# Computed density of states near the Fermi level and work function for films with (110) faces

The table below lists the density of states near the Fermi level and work function of 13 films with (110) faces, all calculated with PBEsol in GPAW. Before these calculations, all structures were relaxed with r2SCAN.

| crystal | crystal structure | film | DOS within 0.2 eV of the Fermi level (states/eV per atom) | work function (eV) |
|---|---|---|---|---|
| TaC(110) | rock salt | 14.1 Å | 0.39 | 4.14 |
| Ta(110) | bcc | 9.3 Å | 1.31 | 4.88 |
| Ta3W2C5(110) | – | 8 Å, W at the surface | 0.57 | 4.81 |
| Ag8Au(110) | I4/mmm | 12.2 Å | 0.31 | 4.37 |
| VO2(110) | P4_2/mnm | 6.4 Å | 0.41 | 5.36 |
| WSnTe4(110) | Imma | 5.6 Å | 0.50 | 4.72 |
| Ti2Ta3C5(110) | – | 8 Å, Ti at the surface | 0.35 | 3.71 |
| Al2Pt(110) | antifluorite | 10.4 Å | 0.45 | 4.59 |
| HfTiSi2Ge2(110) | F222 | 6.4 Å | 0.46 | 4.63 |
| ScH2(110) | fluorite | 8.4 Å | 0.29 | 2.30 |
| Zr2Ta3C5(110) | – | 8 Å, Zr at the surface | 0.26 | 3.21 |
| LiPd2Sn(110) | Heusler | 8.9 Å | 0.40 | 4.32 |
| RuO2(110) | rutile | 12.6 Å | 0.66 | 5.56 |

Among the entries, RuO2(110) has the largest work function at 5.56 eV, while ScH2(110) has the smallest, at 2.30 eV. The work function and the density of states near the Fermi level tend to rise together: where the work function is larger, the density of states near the Fermi level is mostly higher too.

This is not without exceptions. VO2(110), whose work function of 5.36 eV is larger than that of WSnTe4(110) (4.72 eV), has a density of states near the Fermi level of 0.41 states/eV per atom, which is lower than the 0.50 states/eV per atom of WSnTe4(110). The comparison of Ag8Au(110) with TaC(110) yields an exception too, because the work function of Ag8Au(110) is larger (4.37 eV against 4.14 eV) and yet its density of states near the Fermi level is lower, 0.31 states/eV per atom as opposed to 0.39 states/eV per atom for TaC(110). Ta(110) and Ta3W2C5(110) nearly match in work function, at 4.88 eV and 4.81 eV, but not in density of states near the Fermi level, where they give 1.31 states/eV per atom and 0.57 states/eV per atom.